Below are the Young's modulus, Poisson's ratio, volume per atom and density for 19 crystals that contain tellurium, calculated with r2SCAN as implemented in the unnamed code.

| crystal | structure | Young's modulus (GPa) | Poisson's ratio | volume per atom (Å³) | density (g/cm³) |
|---|---|---|---|---|---|
| MgTe | zinc blende | 36.5 | 0.34 | 33.8 | 3.733 |
| MgGa2TeSe3 | P1 | 49.9 | 0.27 | 27.4 | 4.578 |
| Mg3Te2Se | Immm | 89.6 | 0.22 | 24.4 | 4.622 |
| Mg6Te5Se | C2/m | 86.0 | 0.22 | 25.3 | 4.711 |
| Li2HgSiTe4 | I-42m | 32.2 | 0.32 | 30.6 | 5.109 |
| MnGaInTe4 | I-4 | 40.1 | 0.27 | 33.4 | 5.322 |
| In4Cu4TeSe3S4 | P1 | 62.7 | 0.33 | 23.5 | 5.327 |
| In4Cu4Te3SeS4 | P1 | 61.5 | 0.33 | 24.8 | 5.453 |
| ZnTe | zinc blende | 64.7 | 0.28 | 28.6 | 5.609 |
| CdCu2PbTeS3 | Cm | 51.2 | 0.35 | 24.1 | 5.767 |
| AgInTe2 | P-4m2 | 37.7 | 0.35 | 34.0 | 5.828 |
| AlCdBiTe | R3m | 51.3 | 0.30 | 33.6 | 5.886 |
| In2TeSe | P4/mmm | 60.8 | 0.30 | 27.8 | 6.508 |
| FeTeS | Pmn2_1 | 221.3 | 0.18 | 17.3 | 6.906 |
| Zr6TeSe5 | P-62m | 171.3 | 0.26 | 20.7 | 7.154 |
| Hg4TeS3 | P-43m | 34.5 | 0.39 | 28.3 | 7.534 |
| Au2HgSiTe4 | I-42m | 42.8 | 0.36 | 31.0 | 7.596 |
| HgTe | P3_221 | 23.4 | 0.21 | 32.8 | 8.310 |
| ThBiTe | P4/nmm | 78.8 | 0.31 | 31.5 | 9.981 |

Looking at the Young's modulus, the extremes are FeTeS at 221.3 GPa and HgTe at 23.4 GPa. As a rough rule in this table, the Young's modulus is lower for crystals whose volume per atom is larger, although not every pair follows it.

This does not hold for AlCdBiTe and Hg4TeS3: the volume per atom of AlCdBiTe is larger (33.6 Å³ compared with 28.3 Å³), but its Young's modulus is higher, 51.3 GPa against 34.5 GPa. For the 4 crystals that contain mercury, the mean Young's modulus is 33.2 GPa. The rest of the table averages 77.6 GPa.